A worked example: maximum gap near the Fermi level and distance to the site's neighbours in point defects in crystals that contain silicon

Here we look at 15 point defects in crystals that contain silicon. For each one, the maximum gap near the Fermi level and distance to the site's neighbours were computed with r2SCAN, using the unnamed code, and the results are collected in the table.

| crystal | crystal structure | defect | max. gap near the Fermi level (eV) | mean distance to neighbours (Å) |
|---|---|---|---|---|
| La2Si2O7 | P2_1/m | N-doped, cell of 44 atoms | 3.217 | 1.71 |
| Si3N4 | P6_3/m | Pd-doped, cell of 42 atoms | 3.110 | 1.99 |
| SiO2 | P4_12_12 | 25% Au | 2.430 | 1.95 |
| MnSiN2 | Pna2_1 | In-doped, cell of 32 atoms | 2.138 | 2.09 |
| SiC | R3m | 3.57% Sn | 2.065 | 2.07 |
| HfSi4C5 | I-4 | N-doped, cell of 40 atoms | 1.999 | 1.94 |
| SiS2 | – | 11.1% Ga, sheet | 1.592 | 2.42 |
| SiGeSnN4 | Pm | Sb-doped, cell of 28 atoms | 1.405 | 2.02 |
| HfSiC2 | P6_3mc | Ga-doped, +0.8% biaxial strain in the (0001) plane, cell of 32 atoms | 1.375 | 2.10 |
| Si3SnC4 | P3m1 | B-doped, −1.5% biaxial strain in the (0001) plane, cell of 32 atoms | 1.241 | 1.94 |
| Si5Ge6Sn | C2 | Sb-doped, cell of 48 atoms | 0.726 | 2.65 |
| SiGe | R-3m | C-doped, cell of 28 atoms | 0.707 | 2.04 |
| SiGe4 | R-3m | P-doped, cell of 70 atoms | 0.533 | 2.43 |
| Si3Ge5Sn2 | Imm2 | Sb-doped, cell of 30 atoms | 0.441 | 2.67 |
| Si | Cmcm | Be-doped, cell of 36 atoms | 0.297 | 2.23 |

Scanning the distance to the site's neighbours column, you will find the largest value for Sb-doped Si3Ge5Sn2, at 2.67 Å, and the smallest for N-doped La2Si2O7, at 1.71 Å. A crystal with a larger maximum gap near the Fermi level will, more often than not, have a smaller distance to the site's neighbours.

Not every pair follows this rule. In-doped MnSiN2 has a larger maximum gap near the Fermi level than B-doped Si3SnC4 (2.138 eV against 1.241 eV), yet its distance to the site's neighbours is larger: 2.09 Å against 1.94 Å. Splitting the table helps here. Crystals that contain germanium, 5 in all, average 2.36 Å in distance to the site's neighbours, and the rest average 2.04 Å.